Computed elastic constant C12, maximum zone-centre phonon frequency without LO shift and elastic constant C13 for crystals of space group I4/mcm

We calculated the elastic constant C12, maximum zone-centre phonon frequency without LO shift and elastic constant C13 of 9 crystals of space group I4/mcm with PBEsol, using the unnamed plane-wave code, and collected the results in the table.

<table>
<tr><th>crystal</th><th>C12 (GPa)</th><th>max. phonon at Γ, no LO shift (cm⁻¹)</th><th>C13 (GPa)</th></tr>
<tr><td>CuIr2</td><td>257</td><td>462.2</td><td>234</td></tr>
<tr><td>Nb2Ni</td><td>181</td><td>318.2</td><td>146</td></tr>
<tr><td>Hf2Co</td><td>174</td><td>226.7</td><td>84</td></tr>
<tr><td>In2Ir</td><td>115</td><td>202.4</td><td>74</td></tr>
<tr><td>In2Rh</td><td>97</td><td>229.7</td><td>55</td></tr>
<tr><td>RuSn2</td><td>89</td><td>235.4</td><td>90</td></tr>
<tr><td>Th2Cu</td><td>67</td><td>145.7</td><td>58</td></tr>
<tr><td>In2Co</td><td>63</td><td>238.8</td><td>11</td></tr>
<tr><td>FeBi2</td><td>49</td><td>126.9</td><td>61</td></tr>
</table>

CuIr2 has the highest elastic constant C12, 257 GPa, and FeBi2 the lowest, 49 GPa. Crystals with a higher elastic constant C12 mostly have a higher elastic constant C13 as well. One pair that goes against it is In2Ir (elastic constant C12 115 GPa, elastic constant C13 74 GPa) and RuSn2 (elastic constant C12 89 GPa, elastic constant C13 90 GPa). In2Ir has the higher elastic constant C12, yet its elastic constant C13 is lower.